**Crystals that contain gold compared by volume per atom, formation energy and density**

None of the values in this table are measured. The volume per atom, formation energy and density of these 13 crystals that contain gold come from r2SCAN calculations carried out in the unnamed code. The mean atomic mass in the table is not a calculated result. It follows directly from the chemical formula.

```
crystal	volume per atom (Å³)	formation energy (eV/atom)	density (g/cm³)	mean atomic mass (u)
Ga2InAuSb4 (Pmm2)	30.33	-0.10	6.4	117
GaAuTeSe (I2_12_12_1)	27.35	-0.31	7.2	118
AuPdSn8 (C222)	24.78	-0.06	8.4	125
Y2AgAuSb4 (P-4m2)	24.41	-0.73	8.2	121
AuPS4 (I-4)	22.95	-0.10	4.3	59
Al2Au2SeS3 (C2)	21.87	-0.71	5.9	78
Ga2CuAuS4 (I-4)	19.83	-0.59	5.5	66
AuPd2SnSb (P3m1)	19.81	-0.29	10.9	130
InAu3 (Fm-3m)	18.49	-0.10	15.8	176
Al4AgAu2Pt (P2_1)	16.81	-0.48	9.9	101
AuPt (WC type)	16.40	0.04	19.9	196
Ni3Au3Sn2 (R-3m)	16.22	0.00	12.9	126
Al3Ni2Au3 (P4mm)	14.53	-0.29	11.3	99
```

The density runs from 4.3 g/cm³ for AuPS4 up to 19.9 g/cm³ for AuPt. You will see that density and mean atomic mass tend to rise together: where the density is higher, the mean atomic mass is mostly higher as well. Al3Ni2Au3 and Y2AgAuSb4 run against this: Al3Ni2Au3 has the higher density (11.3 g/cm³ against 8.2 g/cm³), yet its mean atomic mass is lower (99 u against 121 u). Y2AgAuSb4 is less dense than Al3Ni2Au3 even though its atoms are heavier. The reason is that they take up more room, with a volume per atom of 24.41 Å³ against 14.53 Å³. Density is mean atomic mass over volume per atom, so the extra volume more than offsets the extra mass.